## Mean nearest-neighbour distances of crystals of space group R32

For 10 crystals of space group R32 we computed the mean nearest-neighbour distances with r2SCAN in the unnamed code, and the results are collected in the table. We list the mean atomic mass as well, but it is fixed by the formula and not computed in these runs.

```
crystal    mean atomic mass (u)  mean nearest-neighbour distance (Å)
ZnCd5O6                    60.3                                2.135
Sr3YSi8                    48.0                                2.640
Ba6Pd5O15                  61.4                                2.148
In5Sn                     115.5                                3.279
Nb3V3As2                   72.7                                2.528
Ta3C2N                     96.8                                2.250
LaAl2AsO6                  36.4                                1.971
AgAu5                     182.1                                2.885
ScGa3O6                    35.0                                1.955
BaLa2TiO6                  55.9                                2.105
```

- Sorted from the largest mean nearest-neighbour distance to the smallest mean nearest-neighbour distance, the list starts with In5Sn at 3.279 Å and ends with ScGa3O6 at 1.955 Å.
- If you compare two crystals from the table, the one with the higher mean atomic mass usually also has the larger mean nearest-neighbour distance.
- Compare Ba6Pd5O15 with Sr3YSi8. Although Ba6Pd5O15 has a higher mean atomic mass (61.4 u versus 48.0 u), its mean nearest-neighbour distance is smaller (2.148 Å versus 2.640 Å).